The table lists formation energy and bulk modulus for 16 crystals of space group P4/mmm. I calculated all values with PET-OMat-S in UPET.

| crystal | formation energy (eV/atom) | bulk modulus (GPa) |
|---|---|---|
| Na4Ca2CS2 | -0.2564 | 28.53 |
| KGdIr2Se6 | -0.5386 | 79.31 |
| Al6CoAg4Pt | -0.2661 | 103.39 |
| Al9Ni2Pt | -0.3080 | 118.36 |
| ZrCoSi2 | -0.3904 | 132.55 |
| FeNiAu2 | 0.1288 | 148.33 |
| AlCo2Cu | -0.1180 | 166.19 |
| ZnAl3Co12 | -0.1147 | 172.76 |
| PdIrSi2 | -0.2593 | 178.37 |
| FePdPt2 | -0.1850 | 183.42 |
| Nb2CuRu | -0.0051 | 189.04 |
| ScGaN2 | -0.9279 | 190.87 |
| TaNbRu2 | -0.2642 | 225.34 |
| HfTi3Nb2N6 | -1.4876 | 267.13 |
| ZrTaCN | -1.1660 | 272.30 |
| NbWC2 | -0.1202 | 315.49 |

The formation energy is highest for FeNiAu2, with 0.1288 eV/atom, and lowest for HfTi3Nb2N6, with -1.4876 eV/atom. Sorting by formation energy gives no clear order in the bulk modulus. Averaged over the 3 crystals that contain nitrogen, the formation energy is -1.1938 eV/atom. For the others it is -0.2075 eV/atom.